# Values of electron affinity, ionisation energy and minimum direct gap in a set of films that contain gallium

Below are PBE+D3 values of electron affinity, ionisation energy and minimum direct gap for 16 films that contain gallium, all calculated with GPAW. The structures had been relaxed with PBEsol before these calculations.

| crystal | crystal structure | film | electron affinity (eV) | ionisation energy (eV) | minimum direct gap (eV) |
|---|---|---|---|---|---|
| AlGa2As2P(100) | I-4m2 | 4.0 Å | 3.7 | 5.4 | 1.694 |
| GaBSb2(11-20) | P3m1 | 4.0 Å | 3.9 | 4.8 | 1.033 |
| Ga2O3(100) | C2/m | 17.9 Å | 4.7 | 7.0 | 2.291 |
| Al3Ga2As3P2(010) | Cm | 7.9 Å | 4.2 | 5.4 | 1.455 |
| AlGa2SbAs2(11-20) | P3m1 | 8.3 Å | 4.0 | 4.9 | 1.146 |
| GaInBP3(11-20) | P3m1 | 3.7 Å | 3.8 | 5.5 | 1.650 |
| GaInO3(0001) | R-3 | 9.4 Å | 4.6 | 6.5 | 1.911 |
| AlGaInP3(11-20) | P3m1 | 4.0 Å | 3.7 | 5.7 | 2.071 |
| AlGa2P3(100) | I-4m2 | 3.9 Å | 3.7 | 5.7 | 2.118 |
| GaInP2(11-20) | P3m1 | 4.0 Å | 3.8 | 5.7 | 1.966 |
| Al2GaP3(010) | – | 12 Å, P at the surface | 4.3 | 5.6 | 1.794 |
| Li2AlGaO4(010) | C2/m | 4.3 Å | 3.2 | 5.3 | 2.016 |
| GaInN2(010) | Pmc2_1 | 11.7 Å | 4.5 | 5.1 | 0.579 |
| GaIn2P3(11-20) | P3m1 | 8.1 Å | 3.8 | 5.2 | 1.600 |
| GaInSbAs(11-20) | P3m1 | 4.3 Å | 3.8 | 5.2 | 1.424 |
| AlGaPN(010) | Cm | 7.0 Å | 3.9 | 4.9 | 1.037 |

Across the table, a larger minimum direct gap and a higher ionisation energy generally occur together. Compared with GaInBP3(11-20), Li2AlGaO4(010) has a larger minimum direct gap (2.016 eV versus 1.650 eV) and yet a lower ionisation energy (5.3 eV versus 5.5 eV). The largest minimum direct gap in the table belongs to Ga2O3(100) (2.291 eV), the smallest minimum direct gap to GaInN2(010) (0.579 eV).